The table below lists volume per atom, density, maximum zone-centre phonon frequency without LO shift and formation energy for 11 crystals that contain tellurium. All values were calculated with PET-OMat-S in UPET.

| crystal | volume per atom (Å³) | density (g/cm³) | max. phonon at Γ, no LO shift (cm⁻¹) | formation energy (eV/atom) |
|---|---|---|---|---|
| Lu2GeTe (I-42d) | 36.02 | 6.340 | 196.0 | -0.58 |
| ZnCd3Te4 (P-43m) | 34.56 | 5.484 | 152.6 | -0.46 |
| GeBi2Te4 (I-4m2) | 34.22 | 6.939 | 105.2 | -0.05 |
| ZnCdTe2 (P-4m2) | 32.82 | 5.476 | 162.4 | -0.46 |
| TlAgTeS (P1) | 31.06 | 6.307 | 238.9 | -0.13 |
| MgZn4Te2Se3 (R3m) | 26.71 | 4.835 | 273.7 | -0.70 |
| Cd2SnTeSe2 (Imm2) | 26.70 | 6.521 | 122.0 | -0.40 |
| Cd4Te2SeS (P4/mmm) | 25.77 | 6.572 | 142.3 | -0.33 |
| VAgTe2 (R-3m) | 24.20 | 7.102 | 196.3 | -0.11 |
| Au6TeSCl2 (C2) | 23.99 | 9.774 | 255.8 | 0.03 |
| Ge5TeSe4 (C2/m) | 23.66 | 5.660 | 155.1 | -0.17 |

MgZn4Te2Se3 comes out with the highest maximum zone-centre phonon frequency without LO shift, 273.7 cm⁻¹. At the other end is GeBi2Te4, with 105.2 cm⁻¹. Sorting by volume per atom doesn't bring the maximum zone-centre phonon frequency without LO shift into any clear order. Averaged over the 4 crystals that contain cadmium, the maximum zone-centre phonon frequency without LO shift is 144.8 cm⁻¹. For the rest it is 203.0 cm⁻¹.